## Crystals of 5 elements: Young's modulus, Debye temperature and volume per atom

The following table gives Young's modulus, Debye temperature and volume per atom for 10 crystals of 5 elements. The values were obtained from r2SCAN calculations performed with the unnamed plane-wave code.

| crystal | structure | Young's modulus (GPa) | elastic Debye temperature (K) | volume per atom (Å³) |
|---|---|---|---|---|
| CdAg2SnTe3S | Cc | 35.9 | 161.73 | 31.3 |
| ZnCdSn2As2P2 | P1 | 85.3 | 288.03 | 25.4 |
| Al3In3SbAs4P | Cm | 88.5 | 305.30 | 26.1 |
| Al2Ga2Sb2PN | P2 | 91.0 | 327.25 | 21.2 |
| Al3In3SbAs2P3 | Pm | 93.1 | 328.24 | 25.1 |
| AlGaIn2AsP3 | Cm | 103.6 | 353.85 | 23.5 |
| Ga4Cu2P2SeS3 | C2 | 108.5 | 375.93 | 19.7 |
| Na2LiLu3Rh3Sb3 | Imm2 | 127.6 | 288.58 | 18.4 |
| ZrHfTiGeO8 | I-4 | 156.3 | 441.87 | 10.5 |
| Ti2V2Si4As3P | I4mm | 268.3 | 615.28 | 14.7 |

Of all entries, the Debye temperature is highest for Ti2V2Si4As3P, at 615.28 K, and lowest for CdAg2SnTe3S, at 161.73 K. A higher Young's modulus is, for the most part, accompanied by a higher Debye temperature. The tendency does not hold for Na2LiLu3Rh3Sb3 and Al3In3SbAs2P3. Although Na2LiLu3Rh3Sb3 has a higher Young's modulus (127.6 GPa, against 93.1 GPa for Al3In3SbAs2P3), its Debye temperature of 288.58 K is lower than the 328.24 K of Al3In3SbAs2P3.